Below are calculated densities of states near the Fermi level for 10 crystals that contain carbon. The method throughout is vdW-DF-C09, and the code is SIESTA. The atomic positions and cell shapes used here were obtained earlier with r2SCAN. No calculation is needed for the mean atomic mass: it follows from the chemical formula.

```
crystal    structure  DOS within 0.2 eV of the Fermi level (states/eV per atom)  mean atomic mass (u)
Si7C            Amm2                                                      0.085                  26.1
Zr2Hf2C3N       R-3m                                                      0.148                  73.7
Sn4C3O          R-3m                                                      0.219                  65.9
Hf3C2       P6_3/mmc                                                      0.255                 111.9
Zr3C2       P6_3/mmc                                                      0.258                  59.5
Zr4C3O          R-3m                                                      0.337                  52.1
Ti3C2       P6_3/mmc                                                      0.357                  33.5
Ti4C3O          R-3m                                                      0.369                  30.4
Ta2Nb2VC5        R3m                                                      0.390                  65.9
Mn4C3O          R-3m                                                      0.717                  34.0
```

The highest density of states near the Fermi level belongs to Mn4C3O, with 0.717 states/eV per atom, and the lowest density of states near the Fermi level to Si7C, with 0.085 states/eV per atom. As far as this table goes, the mean atomic mass and the density of states near the Fermi level are not related in any obvious way. Look at Ti3C2 0.357 states/eV per atom, Zr3C2 0.258 states/eV per atom, Hf3C2 0.255 states/eV per atom. One element is swapped for the next one down its group each time, and the density of states near the Fermi level decreases at every step.